# Mean nearest-neighbour distance, density and maximum atomic spin moment of crystals that contain oxygen

Each of the 7 crystals that contain oxygen in the table was calculated with rSCAN using GPAW, and the columns give their mean nearest-neighbour distance, density and maximum atomic spin moment.

```
crystal      structure  mean nearest-neighbour distance (Å)  density (g/cm³)  max. spin moment of an atom (μB)
ScFe2RuO6           R3                                 1.97             5.53                              3.87
FeO          rock salt                                 2.14             6.11                              3.61
CoH4Cl2O2         C2/m                                 1.36             2.59                              2.59
NiO        zinc blende                                 1.92             5.66                              1.63
NiO          CsCl type                                 2.24             7.15                              1.53
Ba2TaRuO6       P4/mmm                                 2.16             8.07                              0.83
CuH4Cl2O2         C2/m                                 1.35             2.54                              0.68
```

The maximum atomic spin moment ranges from 0.68 μB for CuH4Cl2O2 to 3.87 μB for ScFe2RuO6. For these crystals, the mean nearest-neighbour distance and the maximum atomic spin moment appear to be unrelated.